**Table of ionisation energy, mean nearest-neighbour distance, band gap and surface energy for films that contain oxygen**

Calculated values of ionisation energy, mean nearest-neighbour distance, band gap and surface energy are given for 13 films that contain oxygen. All calculations were carried out in VASP 6.6.1 at the PBEsol level.

```
crystal          crystal structure    film  ionisation energy (eV)  mean nearest-neighbour distance (Å)  band gap (eV)  surface energy (J/m²)
GeO2(001)                 P4_12_12   9.0 Å                    8.08                                 1.72          2.159                    1.6
CaSO4(110)                   F-43m   6.0 Å                    7.44                                 1.60          5.266                    0.2
GeSnO4(001)                 P2_1/c   7.6 Å                    7.28                                 1.87          1.025                    1.5
LiNbO3(0001)                   R-3  18.9 Å                    6.75                                 1.93          3.967                    0.3
In2O3(001)                    C2/m   6.6 Å                    6.70                                 2.15          0.890                    0.8
TiO2(110)                 I4_1/amd   6.7 Å                    6.54                                 1.84          2.208                    1.4
Sc2O3(11-20)                   R-3   8.1 Å                    6.39                                 2.01          3.653                    1.4
ZrTiO4(100)                   C2/m   5.1 Å                    5.95                                 1.96          2.315                    1.2
ScZnAlO4(11-20)                R3m   4.9 Å                    5.87                                 1.85          2.443                    0.8
HfTeO(11-20)                  P3m1   5.3 Å                    5.29                                 2.22          1.066                    0.7
MgZnO2(11-20)                 R-3m   6.0 Å                    4.90                                 2.00          1.068                    1.9
Mg2ZnO3(001)                I4/mmm  19.0 Å                    4.48                                 2.10          2.161                    1.0
BaSrO2(110)                 P4/mmm   5.4 Å                    2.86                                 2.45          1.724                    0.4
```

- A tendency is seen for the ionisation energy to be lower where the mean nearest-neighbour distance is larger.
- Against this tendency, the ionisation energy of In2O3(001) (6.70 eV) is higher than that of ScZnAlO4(11-20) (5.87 eV), even though the mean nearest-neighbour distance of In2O3(001) (2.15 Å) is larger than that of ScZnAlO4(11-20) (1.85 Å).
- Likewise, a larger mean nearest-neighbour distance is obtained for GeSnO4(001) than for TiO2(110) (1.87 Å against 1.84 Å), while the ionisation energy of GeSnO4(001), at 7.28 eV, is higher than the 6.54 eV computed for TiO2(110).
- The 3 crystals that contain zinc have a mean ionisation energy of 5.08 eV, the remaining ones a mean of 6.33 eV.